Table of density of states near the Fermi level and work function for films that contain silicon

The table covers 12 films that contain silicon. Its columns give the density of states near the Fermi level and work function. Every value comes from a calculation with rSCAN in GPAW 26.7.0. Before these calculations, the structures had been relaxed with PBEsol.

\begin{tabular}{lrrrr}
\hline
crystal & crystal structure & film & DOS within 0.2 eV of the Fermi level (states/eV per atom) & work function (eV) \\
\hline
TiTaCo2Si2(100) & Pmn2\_1 & 7.3 Å & 0.987 & 4.692 \\
Si3Sn2C(010) & Imm2 & 5.9 Å & 0.716 & 4.870 \\
HfTiSi2(100) & Pmn2\_1 & 3.7 Å & 0.587 & 4.257 \\
WSiGe(110) & I4mm & 11.5 Å & 0.555 & 4.376 \\
WMoSi4(010) & P2\_1/m & 4.5 Å & 0.548 & 4.479 \\
TiSiGe(110) & F222 & 8.4 Å & 0.508 & 4.109 \\
LaCu2Si2(100) & I4/mmm & 8.2 Å & 0.453 & 3.969 \\
W3Si4Ge2(001) & C2/m & 4.5 Å & 0.423 & 4.914 \\
HfTa2Ga2Si2Ge2(001) & – & 13 Å, Ga at the surface & 0.401 & 4.175 \\
Ni2CuSi3(111) & – & 12 Å, Cu at the surface & 0.286 & 4.244 \\
Pt2Si3(0001) & P6\_3/mmc & 12.0 Å & 0.286 & 4.397 \\
NiSi2(111) & – & 12 Å, Si at the surface & 0.275 & 4.711 \\
\hline
\end{tabular}

W3Si4Ge2(001) has the largest work function in the table, at 4.914 eV. LaCu2Si2(100) has the smallest, at 3.969 eV. The work function and the density of states near the Fermi level are not clearly related here.